Formation energy and mean nearest-neighbour distance for a set of crystals of space group R-3m

The formation energy and mean nearest-neighbour distance listed here for 14 crystals of space group R-3m are calculated values. We obtained them with PBE in Quantum ESPRESSO. The mean atomic mass in the table is not a result of the calculations. It follows directly from the formula.

```
crystal,mean atomic mass (u),formation energy (eV/atom),mean nearest-neighbour distance (Å)
RbLaO2,64.09,-2.60,2.61
KLaBr4,82.94,-2.02,3.10
ZrHfTi2N4,52.68,-1.71,2.19
Zr4C3N,51.87,-1.16,2.32
Ta2Nb3N5,71.07,-0.95,2.20
ScGaN2,35.67,-0.92,2.19
ZnGeO2,42.50,-0.90,2.24
TiMo2B6,33.85,-0.58,1.95
Cd5Se2S3,81.62,-0.49,2.79
CoPtRu2Si8,56.74,-0.35,2.39
Ti2Al3,35.34,-0.11,2.81
Cu3Rh,73.39,0.03,2.57
CoIr,125.58,0.04,2.61
NbCu,78.23,0.24,2.75
```

Within this set, there is no clear link between formation energy and mean nearest-neighbour distance. The formation energy ranges from -2.60 eV/atom for RbLaO2 to 0.24 eV/atom for NbCu.